# A table of maximum atomic spin moment and distance to the site's neighbours for point defects in crystals that contain indium

For 7 point defects in crystals that contain indium, the table gives the maximum atomic spin moment and distance to the site's neighbours. These are calculated values, obtained with PBEsol in the unnamed plane-wave code.

```
crystal,crystal structure,defect,max. spin moment of an atom (μB),mean distance to neighbours (Å)
Mg2InSbN4,Pmn2_1,"Na-doped, cell of 64 atoms",0.2,2.298
CuInS2,I-42d,"Cr-doped, cell of 40 atoms",3.6,2.378
In2O3,Ia-3,"N-doped, cell of 40 atoms",0.5,2.213
In2CoAu2,P3m1,"Cu-doped, cell of 30 atoms",1.0,2.784
In,I4/mmm,12.5% Gd,7.0,3.281
TaInO4,P2/c,"Ir-doped, cell of 24 atoms",0.8,1.970
ScIn2Cu3O6,C2/m,"N-doped, cell of 36 atoms",0.1,1.780
```

On the whole, a larger maximum atomic spin moment goes with a larger distance to the site's neighbours, but not in every case. Compare Ir-doped TaInO4 and Na-doped Mg2InSbN4. The maximum atomic spin moment is larger for Ir-doped TaInO4 (0.8 μB against 0.2 μB), but the distance to the site's neighbours of Ir-doped TaInO4 is smaller (1.970 Å against 2.298 Å), contrary to the trend. Crystals that contain oxygen, 3 in this table, average 1.988 Å in distance to the site's neighbours, while the others average 2.685 Å.